Crystals of space group C2/m that contain iron, formation energy and longitudinal speed of sound

Below are formation energy and longitudinal speed of sound of 15 crystals of space group C2/m that contain iron, calculated with PET-OMat-S using UPET 0.3.1.

| crystal | formation energy (eV/atom) | longitudinal speed of sound (km/s) |
|---|---|---|
| MnFe3 | 0.0731 | 4.3 |
| Fe3Ni5Pt2 | -0.0881 | 5.8 |
| Mn3Ga2Fe3 | -0.0710 | 5.3 |
| FeCo4 | 0.0188 | 5.6 |
| Fe5Co2 | -0.0106 | 5.7 |
| LiFeS2 | -0.6868 | 5.8 |
| FeNi2Mo2 | 0.0106 | 5.8 |
| MnFeCo2 | 0.0465 | 5.6 |
| Fe5SnN6 | 0.3605 | 6.6 |
| Fe2Co5 | 0.0286 | 5.5 |
| FeCo2Ni | 0.0035 | 5.6 |
| FeCo6Pt7 | -0.1182 | 4.1 |
| Fe2Ni3 | -0.0225 | 5.5 |
| MnFe6 | 0.0275 | 5.6 |
| Fe3NiPt2 | -0.1022 | 4.6 |

Here the longitudinal speed of sound and the formation energy look unrelated. Fe5SnN6 has the highest formation energy (0.3605 eV/atom), LiFeS2 the lowest (-0.6868 eV/atom). The longitudinal speed of sound of Fe5Co2 and LiFeS2 is nearly the same, 5.7 km/s vs 5.8 km/s, while the formation energy is -0.0106 eV/atom vs -0.6868 eV/atom.